Band gap and ionisation energy for films that contain bromine

The table lists 10 films that contain bromine with their band gap and ionisation energy. All values were calculated with PBE in GPAW.

| crystal | crystal structure | film | band gap (eV) | ionisation energy (eV) |
|---|---|---|---|---|
| AgBr(001) | rock salt | 14.6 Å | 0.795 | 5.425 |
| Ag3BrCl2(100) | Immm | 8.0 Å | 1.163 | 5.782 |
| PbSbBrO2(100) | I4mm | 5.9 Å | 1.169 | 5.235 |
| NaAg4Br5(100) | C2/m | 6.0 Å | 1.210 | 5.878 |
| Ag2IBr(100) | P4/nmm | 8.6 Å | 1.451 | 5.729 |
| Cs2BrCl(010) | C2/m | 5.1 Å | 4.092 | 5.476 |
| CaBr2(001) | – | 11 Å, Ca at the surface | 4.200 | 6.376 |
| KBrO3(11-20) | R3m | 9.1 Å | 4.248 | 6.549 |
| Ca2BrF3(111) | – | 13 Å, Br at the surface | 4.308 | 7.513 |
| BaBrCl(100) | P4/nmm | 7.4 Å | 4.720 | 7.093 |

Ca2BrF3(111) has the highest ionisation energy, with 7.513 eV. PbSbBrO2(100) has the lowest, with 5.235 eV. A higher ionisation energy tends to go with a larger band gap. The rule does not hold for every pair. Against the trend, the band gap of Ag3BrCl2(100) is smaller than that of Cs2BrCl(010), at 1.163 eV against 4.092 eV. This holds although the ionisation energy of Ag3BrCl2(100) is higher, at 5.782 eV against 5.476 eV. The ionisation energy is almost equal for AgBr(001) (5.425 eV) and Cs2BrCl(010) (5.476 eV). The band gap is 0.795 eV for AgBr(001) and 4.092 eV for Cs2BrCl(010).